This table contains 16 crystals that contain sulfur. Their band gaps were computed in ABINIT with AM05. The crystal structures had been relaxed with PBEsol before these calculations were made. The mean atomic mass is included for reference and follows from the formula rather than from the calculations.

| crystal | structure | mean atomic mass (u) | band gap (eV) |
|---|---|---|---|
| MgAl2S4 | spinel | 29.5 | 2.5 |
| MgZn2CdSe3S | Cm | 67.1 | 1.4 |
| PbS | rock salt | 119.6 | 0.3 |
| HgPbSeS | P3m1 | 129.7 | 0.3 |
| ZnCd2S3 | Cmc2_1 | 64.4 | 1.4 |
| LaS | rock salt | 85.5 | 0.0 |
| Na2S | antifluorite | 26.0 | 2.6 |
| MgS | rock salt | 28.2 | 2.8 |
| Cs4SeS4 | P-43m | 82.1 | 1.5 |
| LaAgSO | P3m1 | 73.7 | 0.2 |
| InS | Pnnm | 73.4 | 0.9 |
| Zn2CdS3 | P3m1 | 56.6 | 1.5 |
| Cu2S | antifluorite | 53.1 | 0.0 |
| MgZn2CdSeS3 | Cm | 55.3 | 1.7 |
| Mg4Se3S | Pm-3m | 45.8 | 1.9 |
| TaInS2 | P-6m2 | 90.0 | 0.0 |

Where the band gap is larger, the mean atomic mass is mostly lower. This tendency is not followed by Cs4SeS4 and Cu2S. Although Cs4SeS4 has the larger band gap (1.5 eV, compared with 0.0 eV for Cu2S), its mean atomic mass of 82.1 u is higher than the 53.1 u of Cu2S. A mean band gap of 2.1 eV is found for the 5 crystals that contain magnesium, compared with 0.8 eV for the rest.

Some of these crystals exist only on paper, and calculations of this kind do not show whether all of them can be made.